Computed density and mean nearest-neighbour distance for crystals of space group Pnma

I've put the density and mean nearest-neighbour distance of 10 crystals of space group Pnma into the table below. The figures come from PET-MAD-S 1.6 calculations run in UPET. Unlike the other values, the mean atomic mass does not depend on the calculations, only on the formula.

| crystal | density (g/cm³) | mean nearest-neighbour distance (Å) | mean atomic mass (u) |
|---|---|---|---|
| BiSI | 6.264 | 2.7991 | 123 |
| NaSbO3 | 5.665 | 2.0417 | 39 |
| Ca2In | 3.372 | 3.2811 | 65 |
| SrI2 | 4.360 | 3.3312 | 114 |
| WSbO5 | 5.519 | 1.9098 | 55 |
| TiCoSi | 5.835 | 2.3781 | 45 |
| TiB | 4.579 | 2.0804 | 29 |
| TaS | 11.117 | 2.5229 | 107 |
| WPO5 | 4.960 | 1.6183 | 42 |
| WAsO5 | 5.305 | 1.7298 | 48 |

In most cases a larger mean nearest-neighbour distance goes with a higher mean atomic mass, although there are exceptions. The trend breaks down for TiB and WAsO5. Although TiB has the larger mean nearest-neighbour distance of the two (2.0804 Å and 1.7298 Å), its mean atomic mass is lower than that of WAsO5 (29 u and 48 u).

There's a further case with TiCoSi and WSbO5. Of the two, TiCoSi has the larger mean nearest-neighbour distance, 2.3781 Å compared with 1.9098 Å, but its mean atomic mass of 45 u is lower than the 55 u of WSbO5. SrI2 has the largest mean nearest-neighbour distance in the table, at 3.3312 Å, and WPO5 the smallest, at 1.6183 Å.